For 12 crystals that contain nitrogen, band gaps were calculated with GLLB-SC using GPAW 26.7.0. The results are listed below. Before the calculations, each structure was relaxed with PBEsol. The mean atomic mass column is derived from the formula and was not calculated.

| crystal | structure | mean atomic mass (u) | band gap (eV) |
|---|---|---|---|
| Sn3N4 | Fd-3m | 59 | 1.4 |
| ScAl2N3 | P-3m1 | 23 | 2.6 |
| Ba3SrBr2N2 | Pm | 86 | 2.9 |
| CaScTlN2 | R3m | 63 | 3.2 |
| Zr3Si3N8 | C2 | 34 | 3.3 |
| Ba2H3NO6 | P-62m | 32 | 4.3 |
| Al2GaBN4 | P3m1 | 24 | 5.3 |
| LiNO3 | R-3c | 14 | 5.5 |
| AlN | zinc blende | 20 | 6.0 |
| AlB3N4 | P3m1 | 14 | 6.0 |
| CaCN2 | R-3m | 20 | 6.7 |
| Si2CN4 | Aea2 | 18 | 7.1 |

Band gap and mean atomic mass tend to move in opposite directions: where band gap is larger, mean atomic mass is usually lower. Compare Zr3Si3N8 and ScAl2N3: Zr3Si3N8 has the larger band gap (3.3 eV, 2.6 eV), yet its mean atomic mass of 34 u is higher than that of ScAl2N3, 23 u. The same deviation appears for CaCN2 and LiNO3. With 6.7 eV against 5.5 eV, the band gap of CaCN2 is larger. Its mean atomic mass, 20 u, is nevertheless higher than that of LiNO3, 14 u. At the top of the band gap range is Si2CN4 with 7.1 eV. At the bottom is Sn3N4 with 1.4 eV.